Mean nearest-neighbour distance and density in a set of crystals that contain zirconium

All values in the table are calculated results: the mean nearest-neighbour distance and density of 13 crystals that contain zirconium, obtained with WC in SIESTA.

```json
[
  {"crystal": "ZrCo6Ge6", "structure": "P6/mmm", "mean nearest-neighbour distance (Å)": 2.4437, "density (g/cm³)": 8.68},
  {"crystal": "Zr2V3Ni", "structure": "R-3m", "mean nearest-neighbour distance (Å)": 2.6634, "density (g/cm³)": 7.01},
  {"crystal": "ZrHfMo4N6", "structure": "P3m1", "mean nearest-neighbour distance (Å)": 2.1926, "density (g/cm³)": 9.68},
  {"crystal": "Ba2ZrO4", "structure": "I4/mmm", "mean nearest-neighbour distance (Å)": 2.2474, "density (g/cm³)": 6.09},
  {"crystal": "ZrVSi2", "structure": "P2_1/m", "mean nearest-neighbour distance (Å)": 2.5055, "density (g/cm³)": 5.37},
  {"crystal": "ZrTiSe4", "structure": "Cmmm", "mean nearest-neighbour distance (Å)": 2.5512, "density (g/cm³)": 5.24},
  {"crystal": "Ba4ZrHf2TiO12", "structure": "P4/mmm", "mean nearest-neighbour distance (Å)": 2.2060, "density (g/cm³)": 7.32},
  {"crystal": "ZrNi2Sn", "structure": "P6_3/mmc", "mean nearest-neighbour distance (Å)": 2.5904, "density (g/cm³)": 8.72},
  {"crystal": "ZrHfTi2S8", "structure": "P2", "mean nearest-neighbour distance (Å)": 2.3857, "density (g/cm³)": 4.31},
  {"crystal": "ZrHfO4", "structure": "Cmmm", "mean nearest-neighbour distance (Å)": 2.0842, "density (g/cm³)": 7.34},
  {"crystal": "Ba2ZrHfO6", "structure": "Fm-3m", "mean nearest-neighbour distance (Å)": 2.2552, "density (g/cm³)": 7.30},
  {"crystal": "ZrGe2N4", "structure": "R3m", "mean nearest-neighbour distance (Å)": 1.9937, "density (g/cm³)": 5.98},
  {"crystal": "ZrHf2TiO8", "structure": "Immm", "mean nearest-neighbour distance (Å)": 2.0137, "density (g/cm³)": 7.20}
]
```

- Comparing the density with the mean nearest-neighbour distance does not show a clear pattern for these crystals.
- Of all the crystals in the table, ZrHfMo4N6 has the highest density (9.68 g/cm³) and ZrHfTi2S8 the lowest (4.31 g/cm³).
- For the 4 crystals in the table that contain titanium, the mean density comes to 6.02 g/cm³. For all the others it is 7.35 g/cm³.